The table below lists the defect formation energy and gap between filled and empty levels of 15 point defects in crystals that contain sulfur, all calculated with PBEsol in SIESTA.

```
crystal      crystal structure                                                   defect  defect formation energy (eV)  gap between filled and empty levels (eV)
Cd2HgSeS2                 P3m1                         F interstitial, cell of 25 atoms                         -1.63                                       0.0
GeS2                     I-42d                        Li interstitial, cell of 31 atoms                         -0.89                                       0.0
Mn2SeS                    R-3m                       S-on-Se antisite, cell of 28 atoms                         -0.64                                       0.6
Mg3Zn5Se4S4                 Pm                         O interstitial, cell of 33 atoms                         -0.61                                       1.7
PbS                  rock salt                         O interstitial, cell of 33 atoms                         -0.37                                       0.2
Ga2SeS                       –                S-on-Se antisite, sheet, cell of 32 atoms                         -0.23                                       2.3
BiSbS3                      C2                      Sb-on-Bi antisite, cell of 30 atoms                          0.18                                       0.8
CrCuS2                     R3m                      Cr-on-Cu antisite, cell of 28 atoms                          0.52                                       0.1
GeS                        R3m                             Ge vacancy, cell of 31 atoms                          0.80                                       0.0
Sb2S3                        –  Sb-on-S antisite (1-fold site), sheet, cell of 30 atoms                          1.40                                       0.2
Zn3HgSeS3                 P3m1                        Se interstitial, cell of 33 atoms                          1.86                                       1.2
NbCo2SbS2               Pmn2_1                             Sb vacancy, cell of 23 atoms                          2.17                                       0.0
Pb5SeS4                   R-3m                S vacancy (site 2 of 2), cell of 29 atoms                          2.25                                       0.2
MoS2                         –                      Mo vacancy, sheet, cell of 35 atoms                          4.45                                       0.1
SnSeS                        –                      Sn vacancy, sheet, cell of 35 atoms                          5.12                                       0.0
```

In this table, the defect formation energy and the gap between filled and empty levels show no clear relation to each other. In this set, no crystal exceeds the Sn vacancy in SnSeS in defect formation energy (5.12 eV), and none falls below the F interstitial in Cd2HgSeS2 (-1.63 eV).

Here the defects carry no charge, and their energies assume that atoms are exchanged with the pure elements.